**Calculated volume per atom and density of crystals that contain tellurium**

What follows is a table of volume per atom and density for 10 crystals that contain tellurium, computed with MACE 0.3.16 at the MACE-MPA-0 level. The mean atomic mass is included for reference and comes from the formula, not from the calculations.

```
crystal             volume per atom (Å³)  mean atomic mass (u)  density (g/cm³)
Hg4Te2SeS (Pm)                    33.136                146.07            7.320
SnPb2Te2Se (Cm)                   32.901                144.55            7.295
Fe2TeSeS2 (Pm)                    15.968                 63.73            6.627
Cd2HgTe3 (I-4m2)                  36.886                134.70            6.064
InSbTe3 (Cc)                      38.705                123.88            5.315
Ge2Sb2Te3S2 (Cm)                  29.776                 92.86            5.178
MgCd2Te3 (I-4m2)                  36.124                105.32            4.841
Mg2Zn2CdTe5 (Imm2)                33.011                 92.98            4.677
Al2Ga2GeSb2Te (C2)                28.590                 79.64            4.626
Mg2Zn3Te5 (Imm2)                  31.716                 88.28            4.622
```

Among the crystals listed, the largest volume per atom belongs to InSbTe3 (38.705 Å³) and the smallest volume per atom to Fe2TeSeS2 (15.968 Å³). A higher mean atomic mass mostly goes together with a larger volume per atom in this set, with some exceptions. An example that runs the other way is Hg4Te2SeS, whose mean atomic mass of 146.07 u is higher than the 123.88 u of InSbTe3, while its volume per atom, 33.136 Å³, is smaller than the 38.705 Å³ found for InSbTe3.